Table of mean nearest-neighbour distance, density and formation energy for crystals of space group R3m

Below are 14 crystals of space group R3m. Their mean nearest-neighbour distance, density and formation energy come from calculations with PBEsol in VASP 6.6.1. We did not calculate the mean atomic mass. It comes directly from the formula of each crystal.

\begin{tabular}{lrrrr}
\hline
crystal & mean nearest-neighbour distance (Å) & mean atomic mass (u) & density (g/cm³) & formation energy (eV/atom) \\
\hline
Al4AsN3 & 1.9604 & 28 & 3.592 & -0.98 \\
CsClO3 & 1.8426 & 43 & 3.727 & -0.87 \\
ScTiO3 & 1.9513 & 28 & 3.959 & -2.98 \\
Ga7Sb3P4 & 2.4238 & 70 & 4.920 & -0.20 \\
Zn3Pb2SeS4 & 2.4399 & 82 & 5.471 & -0.53 \\
In7Sb2As5 & 2.6675 & 102 & 5.615 & -0.14 \\
Ga4In3As5N2 & 2.2950 & 73 & 5.698 & -0.06 \\
ZnSnSb2 & 2.6805 & 107 & 5.742 & 0.01 \\
Cr3Fe2Se8 & 2.3695 & 69 & 5.853 & -0.35 \\
Y2Sc2InN5 & 2.3138 & 45 & 5.921 & -1.52 \\
Al4Ag3 & 2.7451 & 62 & 6.293 & -0.05 \\
GeSnPb3 & 2.7950 & 163 & 7.495 & 0.26 \\
Ni2CuSn & 2.5454 & 75 & 9.673 & -0.14 \\
TiTaNb2Co8 & 2.4462 & 74 & 10.172 & -0.25 \\
\hline
\end{tabular}

The mean nearest-neighbour distance and the density tend to rise together. A crystal with a larger mean nearest-neighbour distance usually has a higher density too. In7Sb2As5 and Y2Sc2InN5 go against this trend. The mean nearest-neighbour distance of In7Sb2As5 is larger (2.6675 Å against 2.3138 Å). But its density is lower (5.615 g/cm³ against 5.921 g/cm³).

One more exception is Ga7Sb3P4 compared with Ga4In3As5N2. Its mean nearest-neighbour distance is larger, 2.4238 Å against 2.2950 Å. Its density is lower, 4.920 g/cm³ against 5.698 g/cm³. The 3 crystals that contain tin have a mean density of 7.637 g/cm³. For the rest, the mean is 5.566 g/cm³. The density is highest for TiTaNb2Co8, at 10.172 g/cm³. It is lowest for Al4AsN3, at 3.592 g/cm³.